# Electron affinity, band gap and ionisation energy of films that contain aluminium

Here are 9 films that contain aluminium. The columns show electron affinity, band gap and ionisation energy. These are calculated values. The method is vdW-DF, and the program is SIESTA 5.4.2. The crystal structures were relaxed beforehand with PBEsol.

```
crystal          crystal structure                    film  electron affinity (eV)  band gap (eV)  ionisation energy (eV)
AlGa3SbAs3(010)                 Cm                   4.1 Å                     3.5            1.6                    5.10
Al3GaS6(010)                    Cm                   5.4 Å                     4.0            1.8                    5.85
ScAlGaN3(110)                 I4mm                   8.6 Å                     2.5            1.7                    4.11
Al2CdSnSb4(010)                 Cm                  11.2 Å                     4.2            0.5                    4.63
GaAlN2(11-20)                 P3m1                   6.3 Å                     3.5            2.4                    5.88
AlGaSbP(11-20)                   –  8 Å, Sb at the surface                     3.9            0.3                    4.13
Sc2AlN3(10-10)               P-3m1                  10.7 Å                     2.8            1.0                    3.77
AlGaO3(11-20)                  R3c                   9.8 Å                     4.9            2.3                    7.19
AlGaSe3(010)                    Cm                   5.7 Å                     4.3            1.0                    5.27
```

The top value of the band gap belongs to GaAlN2(11-20): 2.4 eV. The bottom value belongs to AlGaSbP(11-20): 0.3 eV. The band gap tends to follow the ionisation energy. Crystals whose ionisation energy is higher mostly have a band gap that is larger. An exception is AlGaSe3(010) compared with ScAlGaN3(110). Its ionisation energy is higher: 5.27 eV versus 4.11 eV. Its band gap is smaller: 1.0 eV versus 1.7 eV. AlGaSbP(11-20) and Sc2AlN3(10-10) break the tendency too. AlGaSbP(11-20) has the higher ionisation energy, with 4.13 eV against 3.77 eV. Yet its band gap is smaller. It is 0.3 eV, against 1.0 eV for Sc2AlN3(10-10). ScAlGaN3(110) and AlGaSbP(11-20) are close in ionisation energy, with 4.11 eV and 4.13 eV. They differ clearly in band gap. The values are 1.7 eV and 0.3 eV. The mean band gap is 0.8 eV for the 3 crystals that contain antimony. It is 1.7 eV for the remaining ones.